Calculations with SevenNet-l3i5 in SevenNet give the elastic constant C11, elastic constant C33, formation energy and elastic constant C13 of the 9 crystals that contain iridium collected in the table.

| crystal | C11 (GPa) | C33 (GPa) | formation energy (eV/atom) | C13 (GPa) |
|---|---|---|---|---|
| Ir6GePb (P-6m2) | 201.9 | 354.9 | 0.2729 | 183.63 |
| Co3IrSi4 (R3) | 318.7 | 326.4 | −0.6068 | 170.99 |
| Ir8Si7Ge (R3) | 299.1 | 287.5 | −0.5462 | 208.05 |
| Fe3NiPtIr (P4mm) | 194.0 | 262.5 | −0.0764 | 126.83 |
| CsLaIrO4 (I4mm) | 171.8 | 260.9 | −1.6894 | 86.56 |
| Pd3IrSi4 (P4mm) | 172.3 | 249.9 | −0.4527 | 162.06 |
| TiIrO4 (I-4m2) | 143.4 | 191.5 | −1.7213 | 118.97 |
| Ir3Sn2S2 (R-3m) | 170.9 | 153.8 | −0.1970 | 71.03 |
| Sc2V2CuIr (P4/mmm) | 142.4 | 139.1 | −0.1687 | 105.18 |

In this table, formation energy and elastic constant C13 show no clear relation to each other. Looking down the column for formation energy, we find the highest value for Ir6GePb (0.2729 eV/atom) and the lowest for TiIrO4 (−1.7213 eV/atom).